Calculations with r2SCAN in GPAW yield the maximum gap near the Fermi level and defect formation energy of 10 point defects in crystals that contain oxygen, which the table collects.

```
crystal    crystal structure                                             defect  max. gap near the Fermi level (eV)  defect formation energy (eV)
ZnCdO2                   R3m                  Zn interstitial, cell of 29 atoms                                0.21                           1.0
MgZn4CdO6               P3m1  Mg-on-Zn antisite (site 4 of 4), cell of 36 atoms                                0.73                          -2.4
Zn2SnO4               spinel                       Zn vacancy, cell of 27 atoms                                0.95                           6.3
In2O3                   Ia-3         In vacancy (site 1 of 2), cell of 39 atoms                                1.50                          10.0
MgZn3O4                 P3m1  Mg-on-Zn antisite (site 1 of 6), cell of 48 atoms                                1.67                          -2.5
HfWO5                   C2/m                  Xe interstitial, cell of 29 atoms                                1.87                           3.4
TiSi2GeO8               Immm                Ti-on-Si antisite, cell of 36 atoms                                2.07                          -1.1
SiGeO4                   I-4                       Ge vacancy, cell of 29 atoms                                4.09                           9.7
ZrHf2GeO8              I-42m                   F interstitial, cell of 25 atoms                                4.33                           1.1
LuY2ScO6                  R3   Sc-on-Y antisite (site 1 of 2), cell of 30 atoms                                4.73                           0.4
```

No crystal here exceeds the Sc-on-Y antisite in LuY2ScO6 in maximum gap near the Fermi level, and none falls below the Zn interstitial in ZnCdO2. The defect formation energy does not follow the maximum gap near the Fermi level in any recognisable way within this table. The 4 crystals that contain zinc have a mean maximum gap near the Fermi level of 0.89 eV, the others one of 3.10 eV. The defects are neutral, and their energies refer to atoms exchanged with the pure elements.